# Electron affinity, mean nearest-neighbour distance, band gap and ionisation energy for a set of films with (110) faces that contain tellurium

The data set covers 11 films with (110) faces that contain tellurium. For each of them it gives the electron affinity, mean nearest-neighbour distance, band gap and ionisation energy, calculated with PBEsol using the unnamed plane-wave code.

```
crystal,crystal structure,film,electron affinity (eV),mean nearest-neighbour distance (Å),band gap (eV),ionisation energy (eV)
MgHgTe2(110),I-42d,11.4 Å,3.996,2.761,1.356,5.352
Mg5Zn5Te6S4(110),–,"11 Å, S at the surface",3.954,2.479,1.510,5.464
Sn3TeSe3S2(110),–,"8 Å, Te at the surface",4.999,2.592,0.387,5.386
Ga2GeTe(110),I-42d,12.6 Å,4.070,2.503,0.506,4.576
PtSnTe4(110),Imma,5.7 Å,4.402,2.636,0.492,4.895
ZrPtSn2Te8(110),–,"11 Å, Zr at the surface",4.649,2.747,0.236,4.886
Hg5Te3Se2(110),–,"12 Å, Se at the surface",4.859,2.705,0.222,5.081
ThBaTe4(110),C2/m,5.7 Å,4.104,2.986,1.011,5.115
HgZnTe2(110),I-42d,13.4 Å,4.125,2.647,0.872,4.996
CdTe(110),–,"9 Å, Te at the surface",3.846,2.765,1.438,5.284
Mg5Zn5Te6Se4(110),–,"11 Å, Se at the surface",3.828,2.540,1.708,5.535
```

At the top end of the band gap range stands Mg5Zn5Te6Se4(110) with 1.708 eV. The bottom end is Hg5Te3Se2(110) with 0.222 eV. A larger electron affinity usually comes with a smaller band gap in this table, with some exceptions. Against this tendency, Mg5Zn5Te6S4(110) has a larger electron affinity than CdTe(110) (3.954 eV against 3.846 eV) but a larger band gap (1.510 eV against 1.438 eV).